Table of point defects in crystals that contain aluminium with distance to the site's neighbours, change in volume per atom and substitution energy

We tabulate the distance to the site's neighbours, change in volume per atom and substitution energy for 10 point defects in crystals that contain aluminium. Every entry was calculated. The method is SevenNet-l3i5, and the program is SevenNet.

| crystal | crystal structure | defect | mean distance to neighbours (Å) | change in volume (%) | substitution energy (eV) |
|---|---|---|---|---|---|
| YAl3 | P6_3/mmc | Ga-doped, cell of 24 atoms | 3.04 | -0.422 | -0.36 |
| Ga3AlAs4 | Pm-3m | Hg-doped, cell of 32 atoms | 2.86 | 1.847 | 1.10 |
| Al10WMo | P312 | Si-doped, cell of 36 atoms | 2.79 | -0.455 | 0.27 |
| TiAl6Mo | P4/mmm | Si-doped, cell of 32 atoms | 2.78 | -0.776 | -0.01 |
| AlNi | R-3m | Au-doped, +1.6% biaxial strain in the (0001) plane, cell of 32 atoms | 2.72 | 1.277 | 0.48 |
| AlCuTe2 | I-42d | Si-doped, cell of 32 atoms | 2.63 | -0.353 | 1.44 |
| Al4Bi2O9 | Pbam | Cd-doped, cell of 30 atoms | 2.25 | 6.677 | 7.00 |
| AlGaIn2O6 | P-6m2 | Sn-doped, cell of 30 atoms | 2.15 | 0.549 | 0.74 |
| ScAl2N3 | P-3m1 | C-doped, cell of 36 atoms | 2.12 | 0.519 | 3.52 |
| AlN | wurtzite | Ga-doped, cell of 48 atoms | 1.96 | 0.405 | 1.95 |

The substitution energy mostly falls as the distance to the site's neighbours grows. A few crystals may break this pattern. Hg-doped Ga3AlAs4 and Si-doped TiAl6Mo go against this tendency. Hg-doped Ga3AlAs4 has the larger distance to the site's neighbours, 2.86 Å against 2.78 Å. Yet its substitution energy is higher, 1.10 eV against -0.01 eV. Of all crystals here, Ga-doped YAl3 has the largest distance to the site's neighbours. Its value is 3.04 Å. The smallest distance to the site's neighbours is that of Ga-doped AlN, at 1.96 Å.

All defects here carry no charge. The energies refer to exchange of atoms with the pure elements.